## Computed elastic constant C13 and elastic constant C33 for a set of crystals of space group P3m1 that contain germanium

Using MACE 0.3.16 at the MACE-MPA-0 level, we have calculated the elastic constant C13 and elastic constant C33 of 12 crystals of space group P3m1 that contain germanium. The results are collected in the table below. Values of the mean atomic mass are derived from the formula rather than from the calculations.

```
crystal      C13 (GPa)  mean atomic mass (u)  C33 (GPa)
SiGe2Pb3          25.4                   132      61.68
Ge3Sn7Pb2         24.2                   122      58.52
Ni4Pt3SiGe3      120.1                    97     116.74
Sr3GeSe            5.5                    83      22.90
NbGeSnC           66.9                    74     100.46
NbGaGeC           45.1                    62     113.25
MnFe2NiGe2        61.3                    62     229.36
MgGeSbN           21.9                    58      92.07
HfSi3Ge2C2        79.6                    54     230.82
Si3Ge2Sn2C3       67.3                    50     199.45
Al7Si7Ge2         53.5                    33     132.91
GeSiC2            60.4                    31     451.72
```

Across the table, the elastic constant C33 spans from 22.90 GPa in Sr3GeSe up to 451.72 GPa in GeSiC2. On the whole, the data show an inverse tendency, with a lower mean atomic mass mostly found alongside a higher elastic constant C33. One exception is Ni4Pt3SiGe3 relative to MgGeSbN. The elastic constant C33 is 116.74 GPa for Ni4Pt3SiGe3 and 92.07 GPa for MgGeSbN, but the mean atomic mass of Ni4Pt3SiGe3, 97 u, is higher than the 58 u of MgGeSbN. A further exception is found for SiGe2Pb3 and Sr3GeSe: SiGe2Pb3 has the higher elastic constant C33 of the two (61.68 GPa against 22.90 GPa), yet its mean atomic mass (132 u) is higher than that of Sr3GeSe (83 u). Among the 5 crystals that contain carbon, the mean elastic constant C33 is 219.14 GPa. The remaining crystals have a mean of 102.03 GPa.